The following table collects formation energy and band gap for 18 crystals of space group P-3m1. These are calculated values, obtained with LAK using VASP.

```
crystal,formation energy (eV/atom),band gap (eV)
Si2Sn,0.27,0.00
AlAuTe2,-0.03,0.00
TaMoC2,-0.06,0.00
HfNb2C3,-0.74,0.00
Cu2Pt3,0.03,0.00
Cd3SeO2,-1.00,0.00
Ni2RuGe6,-0.02,0.00
Al3RhIr2,-1.10,0.00
AlAuSe2,-0.28,0.28
AlAuS2,-0.52,0.92
MgBe2P2,-0.51,1.23
CaAl2C2,-0.34,1.34
Ca2NF,-2.13,1.61
ScAl2InO6,-3.13,3.77
HfSiO4,-3.16,3.80
K3NaSe2O8,-1.62,4.64
YScAl2O6,-3.57,4.82
K3NaS2O8,-2.12,6.43
```

A clear trend appears in AlAuS2 0.92 eV, AlAuSe2 0.28 eV, AlAuTe2 0.00 eV, where only one element changes down a group: the band gap decreases from each crystal to the next. If we compare the formation energy with the band gap, we see a general tendency for a higher formation energy to come with a smaller band gap.

The tendency is not without exceptions. Compare CaAl2C2 with Al3RhIr2: the formation energy of CaAl2C2, -0.34 eV/atom, is higher than the -1.10 eV/atom of Al3RhIr2, and yet the band gap of CaAl2C2, 1.34 eV, is larger than that of Al3RhIr2, 0.00 eV. Likewise, AlAuSe2 has a higher formation energy than Cd3SeO2 (-0.28 eV/atom and -1.00 eV/atom), and still its band gap is larger, at 0.28 eV for AlAuSe2 and 0.00 eV for Cd3SeO2. The formation energy is almost the same for Ca2NF and K3NaS2O8, at -2.13 eV/atom and -2.12 eV/atom. Their band gaps, 1.61 eV and 6.43 eV, differ clearly. Among the crystals, 6 contain oxygen. Their mean band gap is 3.91 eV, against 0.45 eV for the other crystals.